Calculated values of shear modulus, minimum optical phonon frequency and elastic constant C12 for 13 crystals of space group R3m follow. Method: SevenNet-l3i5, program: SevenNet. Mean atomic mass comes from the formula, not from the calculations.

```
crystal     shear modulus (GPa)  min. optical phonon at Γ (cm⁻¹)  mean atomic mass (u)  C12 (GPa)
Cu2AgPt                    47.1                            50.52                 107.5        169
CoNi2Cu2                   64.1                            70.17                  60.7        165
HfVSiC                     74.3                           165.38                  67.4        144
Al2NiCu2                   46.4                            69.63                  47.9        144
MgZnO2                     42.4                           118.63                  30.4         93
GaB3Sb2P2                  53.3                            68.73                  51.0         70
B4SbAs5                    28.4                            37.29                  54.0         62
In2Pd3PCl                  19.2                            34.46                  87.9         52
MgHgS2                     15.3                            49.24                  72.3         40
Al2GaIn2P5                 36.1                            45.27                  50.8         37
In5As4P                    23.3                            32.55                  90.5         35
In5Sb4As                   13.1                            21.39                 113.6         31
Zr4SeS7                    21.6                            50.98                  55.7         23
```

Crystals with a higher shear modulus mostly have a higher elastic constant C12 as well. Counterexample: HfVSiC, shear modulus 74.3 GPa, elastic constant C12 144 GPa, against Cu2AgPt, shear modulus 47.1 GPa, elastic constant C12 169 GPa. The shear modulus is higher for HfVSiC, the elastic constant C12 lower. Mean shear modulus: 22.9 GPa for the 4 entries that contain indium, 43.7 GPa for the rest. Of all entries, HfVSiC reaches the highest shear modulus (74.3 GPa), while In5Sb4As has the lowest (13.1 GPa).